**Calculated volume per atom, minimum optical phonon frequency and maximum zone-centre phonon frequency without LO shift for crystals that contain antimony**

Below are calculated volume per atom, minimum optical phonon frequency and maximum zone-centre phonon frequency without LO shift for 9 crystals that contain antimony. Method: PBEsol, program: unnamed code.

```
crystal     structure  volume per atom (Å³)  min. optical phonon at Γ (cm⁻¹)  max. phonon at Γ, no LO shift (cm⁻¹)
GaAlSb2          C222                  22.9                               18                                 256.8
InSbS4           Cmmm                  23.4                              -90                                 346.4
YScSb          P4/nmm                  24.7                               84                                 256.0
ZnAlSbSe          R3m                  25.9                               49                                 343.9
Ta3Sb2           R-3m                  20.7                               47                                 212.0
InCdSbS           R3m                  29.8                               35                                 266.3
Na3Sb        P6_3/mmc                  28.9                               45                                 198.5
AlGa2SbAs2       Imm2                  24.7                               59                                 354.3
AlIn2SbP2        Imm2                  26.4                               49                                 367.1
```

There is no clear trend linking maximum zone-centre phonon frequency without LO shift to volume per atom among these crystals. Heads-up on the table: negative phonon frequencies here mean imaginary ones. A structure that has them is not stable in this form.